Results for crystals that contain calcium: density and volume per atom

Below are 8 crystals that contain calcium. Their density and volume per atom come from calculations with CHGNet 0.3.0, run in the chgnet package.

```
crystal	structure	density (g/cm³)	volume per atom (Å³)
CaBr2	fluorite	3.635	30.4
CaSnB2O6	R-3	4.025	11.4
CaSnO3	cubic perovskite	5.106	13.5
CaRuO3	cubic perovskite	5.164	12.2
CaLaAuSi3	Amm2	5.768	22.1
SrCaHf2O6	P4/mmm	6.884	14.0
CaBi2O4	spinel	6.944	17.8
CaTl3	Cu3Au type	9.325	29.1
```

We find no clear trend connecting density and volume per atom for these crystals. Density is the mean atomic mass divided by the volume per atom. With the mass in u and the volume in Å³, we multiply by 1.6605 to get g/cm³. For the volume per atom, a mean of 13.8 Å³ holds for the 5 crystals that contain oxygen, and a mean of 27.2 Å³ for the others.